Formation energy and minimum direct gap across crystals that contain potassium

What follows are the calculated formation energy and minimum direct gap of 7 crystals that contain potassium. The method was vdW-DF2, and the program was SIESTA 5.4.2.

| crystal | formation energy (eV/atom) | minimum direct gap (eV) |
|---|---|---|
| K5NaTe3 (P-62m) | −1.0319 | 0.8 |
| RbKZn2F6 (Fm-3m) | −2.9185 | 4.0 |
| RbKCd2F6 (Fm-3m) | −2.7632 | 3.1 |
| K5NaS3 (P-62m) | −1.2716 | 1.1 |
| RbKMg2F6 (Fm-3m) | −3.6796 | 6.7 |
| K5NaSe3 (P-62m) | −1.1734 | 0.9 |
| RbKCa2F6 (Fm-3m) | −3.8697 | 6.0 |

Look down the table, and a pattern appears. A larger minimum direct gap generally goes with a lower formation energy. RbKMg2F6 and RbKCa2F6 go against this tendency. RbKMg2F6 has the larger minimum direct gap, 6.7 eV against 6.0 eV. Yet its formation energy is higher, −3.6796 eV/atom against −3.8697 eV/atom. In K5NaS3 1.1 eV, K5NaSe3 0.9 eV, K5NaTe3 0.8 eV, a single element moves down its group. The minimum direct gap drops steadily along the way.

Not all of these crystals are known to be makeable. Calculations of this kind cannot settle that, and some exist only on paper.